Each row gives the surface energy and work function of one of 18 films that contain boron, as calculated with LDA in VASP.

```
crystal           crystal structure    film  surface energy (J/m²)  work function (eV)
AlB3As2P2(11-20)                R3m   5.1 Å                    1.4                 5.6
YB6(111)                      Pm-3m  11.7 Å                    1.7                 4.6
LaNiBN(100)                  P4/nmm   7.4 Å                    1.9                 3.2
BP(110)                 zinc blende   4.8 Å                    2.4                 6.0
LuNi2B2C(100)                I4/mmm   6.8 Å                    2.7                 4.6
MgB2(11-20)                  P6/mmm   9.1 Å                    2.7                 4.7
WB(110)                    I4_1/amd   6.6 Å                    2.8                 4.9
Fe3NiB2(110)                   Fmm2   3.5 Å                    3.1                 4.8
MoB(110)                   I4_1/amd   6.5 Å                    3.1                 5.0
AlRe2B2(110)                   Cmmm   5.8 Å                    3.2                 5.1
Fe3CoB2(110)                   Fmm2   8.8 Å                    3.4                 4.8
Ta2Nb2BC(10-10)               P-3m1  10.8 Å                    3.5                 3.7
NiMo2B2(010)                   Immm   9.0 Å                    3.5                 5.4
TiB(001)                       Pnma   6.7 Å                    3.5                 3.9
FeB(001)                       Pnma   5.9 Å                    3.6                 5.2
CoB(001)                       Pnma   3.9 Å                    3.7                 5.5
MgTiB4(11-20)                P6/mmm   4.5 Å                    3.7                 4.8
ZrB2(11-20)                  P6/mmm   6.3 Å                    3.9                 4.2
```

Work function ranges from 3.2 eV for LaNiBN(100) to 6.0 eV for BP(110). Surface energy does not follow work function in any clear way across these crystals. AlB3As2P2(11-20) (work function 5.6 eV) and CoB(001) (work function 5.5 eV) are close in work function but differ clearly in surface energy, 1.4 J/m² against 3.7 J/m².